Minimum direct gaps in crystals of space group R3m, computed values

We ran rSCAN calculations in GPAW for 13 crystals of space group R3m. The table shows the resulting minimum direct gaps. We did not relax the structures with the same method. The relaxation was done before, with PBE. The mean atomic mass is not a calculated result. It follows from the formula.

| crystal | minimum direct gap (eV) | mean atomic mass (u) |
|---|---|---|
| InBP2 | 0.360 | 46.9 |
| GaAlSb2 | 0.494 | 85.1 |
| ZnHgSeS | 0.592 | 94.3 |
| SiPbC2 | 0.882 | 64.8 |
| ZnSiN2 | 1.003 | 30.4 |
| ZnCdSe2 | 1.078 | 83.9 |
| Si3Ge | 1.350 | 39.2 |
| HfSiC2 | 1.570 | 57.6 |
| Tl3SbS3 | 1.822 | 118.7 |
| Tl3SbO3 | 2.056 | 111.8 |
| ZrTiPb2O6 | 3.128 | 64.9 |
| AlBN2 | 4.588 | 16.5 |
| Al2O3 | 4.796 | 20.4 |

Al2O3 has the largest minimum direct gap in the table, with 4.796 eV. InBP2 has the smallest minimum direct gap, with 0.360 eV. Knowing the mean atomic mass of a crystal in this table does not help you guess its minimum direct gap. Of the crystals listed, 3 contain oxygen. Their minimum direct gap averages 3.327 eV, against 1.374 eV for the others.